## Results for films with (001) faces (mean nearest-neighbour distance and work function)

Here are 8 films with (001) faces. For each I give the mean nearest-neighbour distance and work function as I calculated them at the PBEsol level with VASP 6.6.1.

| crystal | crystal structure | film | mean nearest-neighbour distance (Å) | work function (eV) |
|---|---|---|---|---|
| Fe(001) | fcc | 7.3 Å | 2.3755 | 4.89 |
| VC(001) | – | 8 Å, V at the surface | 1.9801 | 4.27 |
| Ti2N(001) | I4_1/amd | 4.4 Å | 2.0757 | 3.37 |
| LuBi(001) | rock salt | 6.1 Å | 3.0682 | 4.12 |
| Zr3Sb2As(001) | – | 8 Å, As at the surface | 2.8046 | 3.82 |
| Mo(001) | bcc | 7.8 Å | 2.6368 | 4.07 |
| Ni2Cu3(001) | – | 12 Å, Cu at the surface | 2.4496 | 4.81 |
| Pt(001) | fcc | 3.9 Å | 2.7027 | 5.84 |

I looked for a trend between mean nearest-neighbour distance and work function, but the values look scattered.